Each of the 7 crystals that contain germanium in the table was calculated with AM05 in SIESTA, and the columns give the band gap and effective hole mass that came out. Before these calculations, the structures had already been relaxed with PBEsol. Not all of these crystals need be possible to make. Calculations like these cannot settle that, and some of the structures exist only on paper.

<table>
<tr><th>crystal</th><th>structure</th><th>band gap (eV)</th><th>hole mass (mₑ)</th></tr>
<tr><td>SiGe</td><td>R3m</td><td>0.5</td><td>0.18</td></tr>
<tr><td>Si7Ge5</td><td>Pmm2</td><td>0.4</td><td>0.16</td></tr>
<tr><td>TiGeN2O</td><td>Cc</td><td>2.5</td><td>1.86</td></tr>
<tr><td>Si2GeSnO8</td><td>Imm2</td><td>2.3</td><td>1.32</td></tr>
<tr><td>Ge2PNO</td><td>Cc</td><td>2.2</td><td>1.38</td></tr>
<tr><td>Si9Ge5</td><td>R3m</td><td>0.4</td><td>0.17</td></tr>
<tr><td>SiGe3Sn2N8</td><td>C2/m</td><td>0.9</td><td>0.71</td></tr>
</table>

Averaged over the 3 crystals that contain oxygen, the band gap is 2.3 eV. For the remaining crystals the average is 0.6 eV. The effective hole mass and the band gap broadly move together here. Where the effective hole mass is larger, the band gap is mostly larger too. The tendency does not hold for Ge2PNO and Si2GeSnO8. The effective hole mass of Ge2PNO is larger, 1.38 mₑ compared with 1.32 mₑ, but its band gap, 2.2 eV, is smaller than that of Si2GeSnO8, 2.3 eV.